For 11 crystals of space group P4/nmm that contain silver we have calculated the density and maximum zone-centre phonon frequency without LO shift with MACE-MPA-0, and the runs were done in MACE 0.3.16. The results are tabulated below. The mean atomic mass is not a calculated result. It follows directly from the formula.

```
crystal    density (g/cm³)  max. phonon at Γ, no LO shift (cm⁻¹)  mean atomic mass (u)
NaAgO                 5.34                                 361.4                    49
TiAg                  7.49                                 281.1                    78
TlAgTe                8.09                                  97.5                   147
EuAgPdAs2             8.12                                 195.8                   103
FeAgAs                8.56                                 223.5                    80
LaAgBiSb              8.59                                 122.6                   144
CoAg                  9.44                                 216.0                    83
Cu2Ag3                9.56                                 211.5                    90
AgMo                  9.81                                 140.0                   102
HfAg                 12.26                                 151.0                   143
AgPt                 15.13                                 154.7                   151
```

Maximum zone-centre phonon frequency without LO shift runs from 97.5 cm⁻¹ for TlAgTe up to 361.4 cm⁻¹ for NaAgO. On the whole, crystals with a higher maximum zone-centre phonon frequency without LO shift have a lower mean atomic mass. The tendency is not without exceptions. AgPt goes against this: its maximum zone-centre phonon frequency without LO shift is higher than that of LaAgBiSb (154.7 cm⁻¹ against 122.6 cm⁻¹), yet its mean atomic mass is higher (151 u against 144 u).